Calculated ionisation energy and minimum direct gap are given for 18 films with (010) faces. The calculations were done with PBE0@PBE in GPAW 26.7.0. Before these calculations, the structures had been relaxed with PBEsol.

<table>
<tr><th>crystal</th><th>crystal structure</th><th>film</th><th>ionisation energy (eV)</th><th>minimum direct gap (eV)</th></tr>
<tr><td>CaH2(010)</td><td>Pnma</td><td>3.5 Å</td><td>6.146</td><td>5.458</td></tr>
<tr><td>RbYCdAs2(010)</td><td>Cmc2_1</td><td>22.5 Å</td><td>4.165</td><td>1.660</td></tr>
<tr><td>Zn4SeS3(010)</td><td>Cm</td><td>7.7 Å</td><td>7.242</td><td>4.438</td></tr>
<tr><td>GaPN2O(010)</td><td>Cm</td><td>8.8 Å</td><td>8.533</td><td>5.247</td></tr>
<tr><td>OsSbSe(010)</td><td>P2_1/c</td><td>12.6 Å</td><td>5.336</td><td>1.434</td></tr>
<tr><td>BaCSNCl(010)</td><td>P2_1/m</td><td>6.9 Å</td><td>6.477</td><td>5.878</td></tr>
<tr><td>MgZnO2(010)</td><td>Cm</td><td>6.5 Å</td><td>7.577</td><td>4.645</td></tr>
<tr><td>Ga3InP4(010)</td><td>Cm</td><td>7.8 Å</td><td>6.094</td><td>3.078</td></tr>
<tr><td>PbF2(010)</td><td>Pnma</td><td>7.7 Å</td><td>8.054</td><td>6.446</td></tr>
<tr><td>SiGeO4(010)</td><td>Pc</td><td>5.1 Å</td><td>10.053</td><td>6.941</td></tr>
<tr><td>AlHO2(010)</td><td>Pnma</td><td>7.1 Å</td><td>8.306</td><td>6.450</td></tr>
<tr><td>Rb2S(010)</td><td>Pnma</td><td>5.0 Å</td><td>3.293</td><td>2.709</td></tr>
<tr><td>ZnCdSe2(010)</td><td>Cm</td><td>8.3 Å</td><td>6.787</td><td>3.344</td></tr>
<tr><td>Al2In2As3P(010)</td><td>Cm</td><td>8.2 Å</td><td>5.946</td><td>2.760</td></tr>
<tr><td>GaIn2As2P(010)</td><td>Cm</td><td>8.3 Å</td><td>5.764</td><td>2.457</td></tr>
<tr><td>Al3AsP2(010)</td><td>Imm2</td><td>17.6 Å</td><td>6.300</td><td>2.917</td></tr>
<tr><td>MgZn2CdTe4(010)</td><td>Cm</td><td>6.6 Å</td><td>6.173</td><td>3.308</td></tr>
<tr><td>InI(010)</td><td>Cmcm</td><td>18.7 Å</td><td>5.077</td><td>2.373</td></tr>
</table>

Of all entries, the minimum direct gap of SiGeO4(010) is largest (6.941 eV). That of OsSbSe(010) is smallest (1.434 eV). On the whole, the minimum direct gap is larger in crystals whose ionisation energy is higher. The trend is not without exceptions. Against this tendency, the minimum direct gap of ZnCdSe2(010) (3.344 eV) is smaller than that of CaH2(010) (5.458 eV), although ZnCdSe2(010) has a higher ionisation energy (6.787 eV against 6.146 eV). Of these crystals, 4 contain oxygen. Their mean minimum direct gap is 5.821 eV. For the others, it is 3.447 eV.